**Crystals of three elements: mean nearest-neighbour distance and formation energy**

The mean nearest-neighbour distance and formation energy shown below were not measured but calculated, with RPBE in VASP 6.6.1, for 10 crystals of three elements. The mean atomic mass is listed only for comparison, since it can be found from the formula without any calculation.

| crystal | mean nearest-neighbour distance (Å) | mean atomic mass (u) | formation energy (eV/atom) |
|---|---|---|---|
| GaAgSi (half-Heusler) | 2.675 | 68.6 | 0.1723 |
| Co2RuSi6 (I4/mmm) | 2.340 | 43.0 | −0.3596 |
| HfWSe8 (P422) | 2.620 | 99.4 | −0.3654 |
| CdCu2O3 (P3m1) | 2.029 | 47.9 | −0.4557 |
| Si2GeN4 (I-42d) | 1.779 | 26.4 | −0.4764 |
| Cd2TeSe (P3m1) | 2.775 | 107.8 | −0.5477 |
| TaVN2 (P-6) | 2.006 | 65.0 | −0.9384 |
| Sc5InN6 (P2/m) | 2.267 | 35.3 | −1.3439 |
| Sc2TeO2 (I4/mmm) | 2.369 | 49.9 | −2.5940 |
| TiSiO4 (P-3m1) | 1.707 | 23.3 | −2.7466 |

As a rule of thumb for this table, a larger mean nearest-neighbour distance mostly comes with a higher mean atomic mass, even if not every pair of crystals follows it. The comparison of Co2RuSi6 with TaVN2 goes against the trend. Although Co2RuSi6 has the larger mean nearest-neighbour distance of the two, 2.340 Å rather than 2.006 Å, its mean atomic mass is lower: 43.0 u against 65.0 u. Of all the crystals listed, Cd2TeSe has the largest mean nearest-neighbour distance (2.775 Å) and TiSiO4 the smallest (1.707 Å).